### Calculated energy above the bulk and band gap for single layers that contain germanium

The table below lists the energy above the bulk and band gap of 9 single layers that contain germanium, calculated with rev-vdW-DF2 in Quantum ESPRESSO.

```
crystal    energy above the bulk (J/m²)  band gap (eV)
Ge2BrN                             0.27          1.098
Ge2Sb2S5                           0.30          0.694
CdGeSe2                            0.33          0.270
GeTe3S                             0.36          0.000
AlGe2SbS5                          0.36          0.700
Ge2PbC3                            0.48          0.000
GeSn3Se4                           0.50          0.374
VInGeC                             0.54          0.000
SiGe2                              0.78          0.000
```

On the whole, crystals with a higher energy above the bulk tend to have a smaller band gap, although the trend is not without exceptions. Looking closely, GeSn3Se4 and GeTe3S do not fit the pattern. The energy above the bulk is 0.50 J/m² for GeSn3Se4 and 0.36 J/m² for GeTe3S, while the band gap is 0.374 eV for GeSn3Se4 and 0.000 eV for GeTe3S, so the band gap of GeSn3Se4 is larger.